# Degree of spin polarisation near the Fermi level, maximum atomic spin moment and density of states near the Fermi level of crystals of three elements

For 14 crystals of three elements, the degree of spin polarisation near the Fermi level, maximum atomic spin moment and density of states near the Fermi level were calculated with WC in FLEUR, and the table gathers the results. All geometries had first been relaxed with PBEsol, a different method from the one used here.

| crystal | degree of spin polarisation (%) | max. spin moment of an atom (μB) | DOS within 0.2 eV of the Fermi level (states/eV per atom) |
|---|---|---|---|
| PdRuSi (P-62m) | 8.08 | 0.19 | 0.90 |
| Co2WSi (Heusler) | 49.16 | 0.42 | 1.40 |
| VMn2Sn (Heusler) | 82.10 | 0.74 | 0.63 |
| Ni2PdPt (C2/m) | 67.43 | 0.79 | 1.47 |
| V2Cu3Ir3 (P-4m2) | 34.62 | 0.79 | 0.92 |
| GaFe3O (Pm-3m) | 58.77 | 1.74 | 0.79 |
| Co2PdPt (P2_1/m) | 66.99 | 1.89 | 1.08 |
| Mn3MoGe4 (R3) | 6.14 | 2.01 | 0.72 |
| Pr3InO (Pm-3m) | 88.85 | 2.15 | 5.05 |
| SrMn2As2 (P-3m1) | 0.49 | 2.29 | 0.73 |
| ErCuSn (half-Heusler) | 94.76 | 2.55 | 6.02 |
| FeCuPt2 (P4/mmm) | 58.33 | 3.16 | 0.75 |
| TiFeO3 (R-3) | 100.00 | 3.51 | 0.40 |
| Mn2Pd5Pt (P4/mmm) | 9.62 | 3.84 | 1.07 |

At the top stands ErCuSn, whose density of states near the Fermi level of 6.02 states/eV per atom is the highest in the table. At the other end lies TiFeO3, at 0.40 states/eV per atom. Set against each other, the degrees of spin polarisation near the Fermi level and densities of states near the Fermi level of these crystals scatter without a clear pattern.